**Crystals that contain tellurium: formation energy, density of states near the Fermi level and density**

The following table holds calculated formation energy, density of states near the Fermi level and density for 14 crystals that contain tellurium. We run all calculations with r2SCAN in GPAW.

```
crystal	structure	formation energy (eV/atom)	DOS within 0.2 eV of the Fermi level (states/eV per atom)	density (g/cm³)
Rb2TeBrF6	Fm-3m	-2.189	0.4	3.4
Y2SbTe2S	P-3m1	-1.187	0.5	5.8
BaTiTe3	P6_3/mmc	-1.264	0.4	5.8
Cd2Ge2Te2SeS	Pmm2	-0.315	0.0	5.9
Cu2GeTe3	Imm2	-0.133	0.2	6.0
Mg3PtTe2Se2	Pmmm	-0.771	0.3	6.2
CsTaTe3	P6_3/mmc	-0.760	0.3	6.2
GaSnTe2	P4/mmm	-0.196	0.5	6.4
AsTe	NiAs type	0.256	0.5	6.5
Cu3Te2	P4mm	-0.059	0.4	7.5
HgZnTe2	R-3m	-0.144	0.5	8.4
NiTe	NiAs type	-0.158	0.6	8.5
IrTe2	C2/m	-0.370	0.2	10.3
Pt2TeSe	P4/mmm	-0.120	0.5	12.5
```

Pt2TeSe shows the highest density in the table, at 12.5 g/cm³, while Rb2TeBrF6 has the lowest, at 3.4 g/cm³. As a rule, where the formation energy is higher, the density is higher too. The tendency does not hold for Cu2GeTe3 and IrTe2. With −0.133 eV/atom against −0.370 eV/atom, Cu2GeTe3 has the higher formation energy, yet its density (6.0 g/cm³) is lower than that of IrTe2 (10.3 g/cm³).